This table holds calculated values for 9 crystals that contain molybdenum. It gives their minimum direct gaps. GLLB-SC in GPAW was used. The geometries used here were relaxed with another method, PBE+D3(BJ). Note on the mean atomic mass: it is taken from the formula. It was not calculated.

| crystal | structure | minimum direct gap (eV) | mean atomic mass (u) |
|---|---|---|---|
| MoGeN2F4 | Amm2 | 4.32 | 34 |
| TiMoN2F4 | Amm2 | 3.05 | 31 |
| WMoS4 | Pmma | 1.81 | 68 |
| WMo2Se2S4 | Cm | 1.80 | 74 |
| Mo2TeSeS2 | Cm | 1.51 | 77 |
| MoTeS | Cm | 1.50 | 85 |
| Mo2Se3S | P2_1/m | 1.47 | 77 |
| MoTeS | P-3m1 | 1.42 | 85 |
| Mo4Te3S5 | Cm | 1.19 | 77 |

Crystals with a higher mean atomic mass mostly have a smaller minimum direct gap. The tendency does not hold for MoTeS (Cm) and Mo4Te3S5. The mean atomic mass of MoTeS (Cm) is higher (85 u, against 77 u for Mo4Te3S5). Its minimum direct gap is larger (1.50 eV, against 1.19 eV). The minimum direct gap ranges from 1.19 eV for Mo4Te3S5 to 4.32 eV for MoGeN2F4. Among the crystals, 4 contain tellurium. On average, their minimum direct gap is 1.41 eV. The remaining crystals average 2.49 eV.